For 7 crystals of space group R-3m, the table gives the minimum direct gaps. These are calculated values, obtained with PBEsol in Quantum ESPRESSO. The crystal structures were relaxed beforehand with PBE, a different method from the one used for the values here. Unlike the other columns, the mean atomic mass comes from the formula alone and needs no calculation.

```
crystal,minimum direct gap (eV),mean atomic mass (u)
NaBiTe2,1.2,121.79
Sc4GaN5,1.3,31.96
TiSn3S8,0.5,55.04
LiBiTe2,1.0,117.78
GaInN2,0.3,53.14
KBiTe2,1.2,125.82
Sr2SO,2.8,55.82
```

The minimum direct gap spans a range from 0.3 eV for GaInN2 up to 2.8 eV for Sr2SO, which mark the smallest and largest values in the set. Within this table, the mean atomic mass and the minimum direct gap look unrelated. TiSn3S8 and Sr2SO have nearly the same mean atomic mass (55.04 u and 55.82 u), but their minimum direct gaps differ clearly: 0.5 eV against 2.8 eV.